### Minimum direct gaps for a set of crystals of three elements

In this exercise we work with 9 crystals of three elements, whose minimum direct gaps were computed at the r2SCAN level in VASP 6.6.1. The crystal structures used here had previously been relaxed with LDA. Unlike the other columns, the mean atomic mass comes from the chemical formula, not from the calculations.

```
crystal            minimum direct gap (eV)  mean atomic mass (u)
Si2N2O (Cmc2_1)                       5.69                    20
Li2SeO3 (Cc)                          4.44                    23
HfSi7C8 (P3m1)                        1.58                    29
MgMoN2 (P6_3/mmc)                     2.10                    37
Mg2SeS (R3m)                          3.53                    40
Ga3PN2 (Imm2)                         0.67                    45
YTaO4 (P-4m2)                         3.34                    56
PbGeO3 (Cm)                           0.77                    66
Ge5Te4S (Cm)                          0.37                    91
```

Reading down the column, Si2N2O has the largest minimum direct gap, 5.69 eV, and Ge5Te4S the smallest, 0.37 eV. As a rule, though not without exceptions, a higher mean atomic mass goes with a smaller minimum direct gap in this table.

Compare Mg2SeS with HfSi7C8. With 40 u against 29 u, Mg2SeS has the higher mean atomic mass, and still its minimum direct gap is larger: 3.53 eV against 1.58 eV. Averaged over the 4 crystals that contain oxygen, the minimum direct gap comes to 3.56 eV, compared with 1.65 eV for the rest.